Below are surface energy and mean nearest-neighbour distance of 7 films with (110) faces, calculated with PBE using VASP 6.6.1.

```
crystal       crystal structure    film  surface energy (J/m²)  mean nearest-neighbour distance (Å)
MgHfN2(110)               I-42d   8.6 Å                  1.759                               2.0304
Ni(110)                     fcc   6.2 Å                  2.255                               2.4021
YPdGe(110)         half-Heusler   9.1 Å                  0.985                               2.6418
TaNbRu2(110)             P4/mmm   8.7 Å                  2.362                               2.6534
LiPd2Sn(110)            Heusler   6.7 Å                  0.876                               2.6547
HgSe(110)           zinc blende  15.5 Å                  0.142                               2.6697
CdTe(110)           zinc blende   4.7 Å                  0.163                               2.7858
```

- Mean nearest-neighbour distance ranges from 2.0304 Å for MgHfN2(110) up to 2.7858 Å for CdTe(110).
- On the whole, surface energy runs against mean nearest-neighbour distance: where the mean nearest-neighbour distance is larger, the surface energy tends to be lower.
- Compare TaNbRu2(110) with MgHfN2(110). TaNbRu2(110) has the larger mean nearest-neighbour distance, 2.6534 Å against 2.0304 Å, and still its surface energy of 2.362 J/m² is higher than the 1.759 J/m² of MgHfN2(110).